## Minimum direct gap, electron affinity and ionisation energy of films with (110) faces

Calculated with optB88-vdW in SIESTA: minimum direct gap, electron affinity and ionisation energy of 8 films with (110) faces.

```
crystal,crystal structure,film,minimum direct gap (eV),electron affinity (eV),ionisation energy (eV)
LiCl(110),rock salt,7.2 Å,5.2,1.569,6.778
SiC(110),zinc blende,"6.2 Å, H-capped",2.6,2.755,5.399
Si(110),diamond,"7.7 Å, H-capped",1.4,3.664,5.020
CdTe(110),–,"14 Å, Te at the surface",1.1,4.078,5.206
Cd3Te2Se(110),–,"14 Å, Se at the surface",1.0,4.419,5.375
Cd3Te2S(110),–,"14 Å, S at the surface",0.8,4.488,5.310
CdSnP2(110),I-42d,6.3 Å,0.8,4.774,5.343
ZrSnS4(110),Imma,7.7 Å,0.7,5.492,6.148
```

Mostly, the electron affinity is smaller in crystals whose minimum direct gap is larger. Split the table into the 4 crystals that contain cadmium and the rest. The mean minimum direct gap is 0.9 eV in the first group and 2.5 eV in the second.